# Crystals that contain ruthenium: densities of states near the Fermi level

The densities of states near the Fermi level of 14 crystals that contain ruthenium were calculated with WC in GPAW 26.7.0 and are listed below. Structures: relaxed with PBEsol before these calculations. The column of mean atomic mass is derived from the formula alone.

```
crystal,DOS within 0.2 eV of the Fermi level (states/eV per atom),mean atomic mass (u)
Al2NiRu (P4/mmm),0.3,53
ScRuBi2O6 (R3),0.4,66
Sr2RuSnO6 (C2/m),0.5,49
Co2Pd2RuSi5 (P4mm),0.5,57
Pd3PtRu2Si3 (Amm2),0.5,89
RuMoN2 (P6_3/mmc),0.7,56
PtIr3Ru2Si3 (Amm2),0.8,118
PtRu7 (Fmm2),0.9,113
TaRhRu2 (P4/mmm),1.0,122
Co3PtRu2Si3 (Amm2),1.0,73
PtRu3 (Pmm2),1.1,125
HgRu4Pb (P-6m2),1.3,135
CoNiRu (I4mm),1.5,73
Ni2PtRu3 (Cmmm),1.6,103
```

The density of states near the Fermi level is highest for Ni2PtRu3 (1.6 states/eV per atom) and lowest for Al2NiRu (0.3 states/eV per atom). In most cases, the crystal with the higher density of states near the Fermi level also has the higher mean atomic mass. This does not hold for CoNiRu and PtIr3Ru2Si3. The density of states near the Fermi level of CoNiRu, 1.5 states/eV per atom, exceeds the 0.8 states/eV per atom of PtIr3Ru2Si3, but the mean atomic mass of CoNiRu is lower: 73 u against 118 u.